The following table gives the mean nearest-neighbour distance and isotopically pure lattice thermal conductivity at 300 K of 7 crystals of two elements. Every value in it was calculated with PET-OMAD-S in UPET.

```
crystal    structure  mean nearest-neighbour distance (Å)  lattice thermal conductivity at 300 K, single isotopes (W/(m K))
Ga2O3       P6_3/mmc                                1.948                                                              6.16
BN       zinc blende                                1.561                                                           1590.28
Ga2O3            R3m                                1.945                                                              6.86
GeSe             R3m                                2.646                                                              4.35
MgS2            Pa-3                                2.257                                                              9.69
MgSe2           Pa-3                                2.490                                                              5.65
Si9Pb           Imm2                                2.374                                                             20.61
```

On the whole, crystals with a higher isotopically pure lattice thermal conductivity at 300 K have a smaller mean nearest-neighbour distance, though the rule is not strict. Not every pair fits. For Si9Pb and Ga2O3 (P6_3/mmc) the isotopically pure lattice thermal conductivity at 300 K is 20.61 W/(m K) and 6.16 W/(m K), the mean nearest-neighbour distance 2.374 Å and 1.948 Å, so Si9Pb has the larger mean nearest-neighbour distance in spite of its higher isotopically pure lattice thermal conductivity at 300 K. Of the crystals in the table, GeSe has the largest mean nearest-neighbour distance (2.646 Å) and BN the smallest (1.561 Å).